Using SevenNet-l3i5 in SevenNet, I worked out the mean nearest-neighbour distance and maximum zone-centre phonon frequency without LO shift for 12 crystals of space group P-3m1, and these calculated values make up the table below. Unlike the other columns, the mean atomic mass comes straight from the formula rather than from the calculations.

```
crystal     mean nearest-neighbour distance (Å)  mean atomic mass (u)  max. phonon at Γ, no LO shift (cm⁻¹)
Na3Ta2NbO9                                 2.16                  44.5                                 903.8
Sr4Nb2O9                                   2.15                  45.4                                 825.3
HfNbC2                                     2.32                  73.9                                 630.9
MnAg2N2                                    2.20                  59.7                                 536.1
Li2AuCl3                                   2.63                  52.9                                 355.4
Pt2Si3                                     2.48                  94.9                                 313.8
Sc2GaInSe6                                 2.68                  74.8                                 271.3
NiCu2PdSn4                                 2.61                  95.9                                 228.9
ZrHfIn2Si2                                 2.86                  92.6                                 219.8
CaMg2Bi2                                   3.02                 101.3                                 190.7
Zn3Te2Se                                   2.79                  88.4                                 134.0
In2AuSb3                                   2.93                 132.0                                 104.0
```

Looking at the maximum zone-centre phonon frequency without LO shift, the two ends of the range are Na3Ta2NbO9 at 903.8 cm⁻¹ and In2AuSb3 at 104.0 cm⁻¹. Crystals whose mean nearest-neighbour distance is larger mostly turn out to have a lower maximum zone-centre phonon frequency without LO shift. One exception concerns Na3Ta2NbO9 and Sr4Nb2O9. The mean nearest-neighbour distance is larger for Na3Ta2NbO9 (2.16 Å) than for Sr4Nb2O9 (2.15 Å), while the maximum zone-centre phonon frequency without LO shift of Na3Ta2NbO9, at 903.8 cm⁻¹, is higher than that of Sr4Nb2O9, at 825.3 cm⁻¹. Taking the 3 crystals that contain niobium on their own gives a mean maximum zone-centre phonon frequency without LO shift of 786.7 cm⁻¹, while the rest of the table averages 261.6 cm⁻¹. Whether each of these crystals can be made is not something this type of calculation can show, and some of them exist only on paper.